**Calculated net spin moment per atom and degree of spin polarisation near the Fermi level for crystals that contain copper**

For 15 crystals that contain copper we computed the net spin moment per atom and degree of spin polarisation near the Fermi level with PBEsol in FLEUR MaX-R8.1, and the results are collected in the table.

| crystal | structure | net moment per atom (μB) | degree of spin polarisation (%) |
|---|---|---|---|
| PrAl3Cu | I4mm | 0.42 | 83.05 |
| Co2NiCu4Ir | P4/mmm | 0.52 | 56.22 |
| CrCuTe2 | P4/mmm | 0.89 | 40.08 |
| Mn2Cu3 | I4/mmm | 1.46 | 40.96 |
| MnCuTe2 | P4/mmm | 1.01 | 8.93 |
| CoNiCu | C2 | 0.73 | 72.00 |
| AlCoCu2 | R3m | 0.24 | 44.59 |
| FeCu | WC type | 1.17 | 31.03 |
| Co5Cu | C2/m | 1.32 | 67.60 |
| Co7Cu | P4/mmm | 1.42 | 73.59 |
| Cr2Cu2AsP | P4mm | 0.03 | 0.59 |
| AlCoCu4Ag2 | Pmm2 | 0.20 | 58.56 |
| CoCuAg2 | P4/mmm | 0.43 | 65.54 |
| Ti3Co2Cu2 | I4/mmm | 0.11 | 32.25 |
| Co4NiCu5 | P4/mmm | 0.62 | 69.51 |

The degree of spin polarisation near the Fermi level does not follow the net spin moment per atom in any clear way across these crystals. The 3 crystals that contain aluminium have a mean net spin moment per atom of 0.29 μB, the others one of 0.81 μB.